## Density and lattice thermal conductivity at 300 K for crystals of space group Pmm2 that contain phosphorus

The table below lists the density and lattice thermal conductivity at 300 K of 9 crystals of space group Pmm2 that contain phosphorus, calculated with r2SCAN in the unnamed plane-wave code.

```
crystal     density (g/cm³)  lattice thermal conductivity at 300 K (W/(m K))
GaIn3P4                 4.6                                             40.9
Ga2In2AsP3              4.7                                             29.4
GaIn5AsP5               4.8                                             24.2
Ga6Sb5P                 5.4                                             17.7
GaIn5SbP5               4.9                                             13.9
Al3InAsP3               3.4                                             32.6
Al3InP4                 3.1                                             32.1
Al3GaAsP3               3.1                                             46.9
GaIn5BiP5               5.2                                              5.9
```

The lattice thermal conductivity at 300 K and the density broadly move in opposite directions. Crystals with a higher lattice thermal conductivity at 300 K mostly have a lower density. Compare GaIn3P4 with Al3InP4. The lattice thermal conductivity at 300 K is 40.9 W/(m K) for GaIn3P4 and 32.1 W/(m K) for Al3InP4, so it is higher for GaIn3P4, yet the density of GaIn3P4, 4.6 g/cm³, is higher than the 3.1 g/cm³ of Al3InP4. Of the crystals listed, 3 contain aluminium. Their mean lattice thermal conductivity at 300 K is 37.2 W/(m K), while the others have a mean of 22.0 W/(m K). The lattice thermal conductivity at 300 K falls at every step of the series GaIn5AsP5 24.2 W/(m K), GaIn5SbP5 13.9 W/(m K), GaIn5BiP5 5.9 W/(m K), in which one element descends its group.